Below are the density of states near the Fermi level, lattice parameter a and density of 13 crystals of space group I4/mmm that contain germanium. All values come from PBEsol calculations run in Quantum ESPRESSO.

| crystal | DOS within 0.2 eV of the Fermi level (states/eV per atom) | a (Å) | density (g/cm³) |
|---|---|---|---|
| SrPd2Ge2 | 0.554 | 4.3677 | 7.62 |
| LaRu2Ge2 | 0.461 | 4.2679 | 8.82 |
| LaNi2Ge2 | 0.795 | 4.1550 | 7.90 |
| LaRh2Ge2 | 0.528 | 4.1510 | 8.95 |
| CaNi2Ge2 | 0.616 | 4.0260 | 6.27 |
| YNi2Ge2 | 0.654 | 4.0118 | 7.49 |
| LaCo2Ge2 | 0.825 | 4.0011 | 8.10 |
| LaMn2Ge2 | 0.651 | 3.9980 | 7.50 |
| YNi2GeB2 | 0.339 | 3.9333 | 6.46 |
| HfCuGe | 0.275 | 3.7411 | 11.19 |
| Zr2GeO6 | 0.050 | 3.5269 | 6.26 |
| RuGe2 | 0.924 | 3.2862 | 9.26 |
| CoGe2 | 0.572 | 3.2620 | 8.22 |

Within this table, the density does not follow the density of states near the Fermi level in any clear way. Of all entries, RuGe2 has the highest density of states near the Fermi level (0.924 states/eV per atom) and Zr2GeO6 the lowest (0.050 states/eV per atom).